Films with (10-10) faces: electron affinity, band gap and ionisation energy

Here we list 11 films with (10-10) faces together with their electron affinity, band gap and ionisation energy. The values are results of PBEsol calculations that we run in VASP. The crystal structures used here are relaxed beforehand with PBE.

```json
[
  {"crystal": "InP(10-10)", "crystal structure": "wurtzite", "film": "14.6 Å", "electron affinity (eV)": 4.38, "band gap (eV)": 0.786, "ionisation energy (eV)": 5.166},
  {"crystal": "KAlMo2O8(10-10)", "crystal structure": "P-3m1", "film": "9.7 Å", "electron affinity (eV)": 5.78, "band gap (eV)": 0.594, "ionisation energy (eV)": 6.371},
  {"crystal": "AlGa2In3As3P3(10-10)", "crystal structure": "P31m", "film": "6.2 Å", "electron affinity (eV)": 4.48, "band gap (eV)": 0.870, "ionisation energy (eV)": 5.351},
  {"crystal": "Pb3Te2S(10-10)", "crystal structure": "P-3m1", "film": "7.8 Å", "electron affinity (eV)": 4.14, "band gap (eV)": 0.543, "ionisation energy (eV)": 4.686},
  {"crystal": "Pb6SeS5(10-10)", "crystal structure": "P-3m1", "film": "11.1 Å", "electron affinity (eV)": 4.12, "band gap (eV)": 0.808, "ionisation energy (eV)": 4.926},
  {"crystal": "HgSe(10-10)", "crystal structure": "P3_221", "film": "4.9 Å", "electron affinity (eV)": 4.45, "band gap (eV)": 0.863, "ionisation energy (eV)": 5.313},
  {"crystal": "ZnO(10-10)", "crystal structure": "–", "film": "11 Å, Zn at the surface", "electron affinity (eV)": 5.03, "band gap (eV)": 0.857, "ionisation energy (eV)": 5.888},
  {"crystal": "K2Si2Pb2O7(10-10)", "crystal structure": "P-3", "film": "5.0 Å", "electron affinity (eV)": 1.57, "band gap (eV)": 3.211, "ionisation energy (eV)": 4.781},
  {"crystal": "MgS(10-10)", "crystal structure": "P6_3mc", "film": "10.5 Å", "electron affinity (eV)": 4.06, "band gap (eV)": 0.270, "ionisation energy (eV)": 4.333},
  {"crystal": "SiC(10-10)", "crystal structure": "wurtzite", "film": "16.1 Å, H-capped", "electron affinity (eV)": 2.50, "band gap (eV)": 2.393, "ionisation energy (eV)": 4.891},
  {"crystal": "BaLiBi(10-10)", "crystal structure": "P-62m", "film": "14.5 Å", "electron affinity (eV)": 2.22, "band gap (eV)": 0.445, "ionisation energy (eV)": 2.665}
]
```

Most crystals that have a larger electron affinity also show a higher ionisation energy. One departure is seen for Pb3Te2S(10-10), whose electron affinity of 4.14 eV is larger than the 2.50 eV of SiC(10-10), while its ionisation energy of 4.686 eV is lower than the 4.891 eV of SiC(10-10). The electron affinity ranges from 1.57 eV for K2Si2Pb2O7(10-10) to 5.78 eV for KAlMo2O8(10-10).